We calculated the shear modulus, elastic constant C12 and density of 10 crystals of three elements using SevenNet-l3i5 as implemented in SevenNet, and the results are collected in the following table.

```json
[
  {"crystal": "ZnCuS2 (P3m1)", "shear modulus (GPa)": 19, "C12 (GPa)": 65.3, "density (g/cm³)": 4.2},
  {"crystal": "In3AsP2 (I-4m2)", "shear modulus (GPa)": 29, "C12 (GPa)": 27.4, "density (g/cm³)": 4.9},
  {"crystal": "ScAlAs2 (P4/mmm)", "shear modulus (GPa)": 30, "C12 (GPa)": 60.7, "density (g/cm³)": 4.6},
  {"crystal": "Li2Sn2C3 (R3m)", "shear modulus (GPa)": 34, "C12 (GPa)": 83.3, "density (g/cm³)": 4.8},
  {"crystal": "MgSc2O4 (R3m)", "shear modulus (GPa)": 57, "C12 (GPa)": 143.9, "density (g/cm³)": 3.4},
  {"crystal": "ScAlN2 (P3m1)", "shear modulus (GPa)": 61, "C12 (GPa)": 114.9, "density (g/cm³)": 3.3},
  {"crystal": "Co3Ni2Ru (P-3m1)", "shear modulus (GPa)": 78, "C12 (GPa)": 186.5, "density (g/cm³)": 9.6},
  {"crystal": "AlIn3N4 (Pm-3m)", "shear modulus (GPa)": 94, "C12 (GPa)": 133.0, "density (g/cm³)": 7.3},
  {"crystal": "TiNbN2 (P-6)", "shear modulus (GPa)": 99, "C12 (GPa)": 193.0, "density (g/cm³)": 6.2},
  {"crystal": "NbSi7C8 (R3m)", "shear modulus (GPa)": 103, "C12 (GPa)": 133.5, "density (g/cm³)": 3.7}
]
```

No systematic connection between the elastic constant C12 and the density is apparent in these data. The density is highest for Co3Ni2Ru (9.6 g/cm³) and lowest for ScAlN2 (3.3 g/cm³). A mean density of 3.8 g/cm³ is found for the 3 crystals that contain scandium, against 5.8 g/cm³ for the remaining crystals. A similar elastic constant C12, 133.0 GPa for AlIn3N4 and 133.5 GPa for NbSi7C8, does not imply a similar density: the values are 7.3 g/cm³ and 3.7 g/cm³.